Crystals of three elements and their Poisson's ratio, mean nearest-neighbour distance and elastic constant C33

Calculations with UPET 0.3.1 at the PET-OMAD-S level furnish the Poisson's ratio, mean nearest-neighbour distance and elastic constant C33 of the 8 crystals of three elements collected in the following table.

| crystal | structure | Poisson's ratio | mean nearest-neighbour distance (Å) | C33 (GPa) |
|---|---|---|---|---|
| V2WN3 | P-62c | 0.224 | 2.0855 | 764 |
| GaInN2 | P4/nmm | 0.291 | 2.1045 | 274 |
| TiV2N | P4/nmm | 0.337 | 2.1117 | 324 |
| Sc2GaN3 | P-3m1 | 0.284 | 2.1837 | 401 |
| TiTa2N | P4/nmm | 0.345 | 2.2127 | 311 |
| Al6Cu3Ir | P3m1 | 0.266 | 2.4599 | 267 |
| MoSiAs | P4/nmm | 0.317 | 2.5549 | 278 |
| ZrSiS | P4/nmm | 0.234 | 2.5861 | 216 |

A higher elastic constant C33 tends to go with a smaller mean nearest-neighbour distance in this table. Compare Sc2GaN3 with GaInN2. With 401 GPa against 274 GPa, Sc2GaN3 has a higher elastic constant C33, yet its mean nearest-neighbour distance of 2.1837 Å is larger than the 2.1045 Å of GaInN2. Of the crystals in the table, ZrSiS has the largest mean nearest-neighbour distance, at 2.5861 Å, and V2WN3 the smallest, at 2.0855 Å. Consider GaInN2 and MoSiAs. Their elastic constants C33 are nearly equal, 274 GPa against 278 GPa, whereas their mean nearest-neighbour distances, 2.1045 Å against 2.5549 Å, are not.